Crystals of space group Pmm2 that contain sulfur and their bulk modulus, density and lattice parameter a

We calculated the bulk modulus, density and lattice parameter a of 11 crystals of space group Pmm2 that contain sulfur at the PET-OMAD-S level with UPET 0.3.1. The values are listed in the table below.

| crystal | bulk modulus (GPa) | density (g/cm³) | a (Å) |
|---|---|---|---|
| Cd8Te6SeS | 43.0 | 5.741 | 4.4871 |
| HgPbTeS | 30.5 | 8.012 | 4.4179 |
| Cd2Hg2Te2SeS | 46.4 | 6.770 | 4.4123 |
| Mg2Hg2Te2SeS | 43.0 | 5.738 | 4.3895 |
| CdHgTeS | 48.1 | 6.653 | 4.3672 |
| Sr2VInS6 | 48.7 | 3.710 | 4.3555 |
| HgSnTeS | 32.1 | 7.351 | 4.3418 |
| ScAgTeS | 53.2 | 5.843 | 4.1657 |
| ScAuTeS | 47.6 | 7.573 | 4.1225 |
| Zn6Te2SeS3 | 62.8 | 5.061 | 4.0031 |
| BeCdSeS | 67.8 | 4.735 | 3.7392 |

On the whole, the lattice parameter a tends to be smaller where the bulk modulus is higher. Cd2Hg2Te2SeS and HgSnTeS depart from this trend: Cd2Hg2Te2SeS has the higher bulk modulus (46.4 GPa against 32.1 GPa), yet its lattice parameter a is larger (4.4123 Å against 4.3418 Å).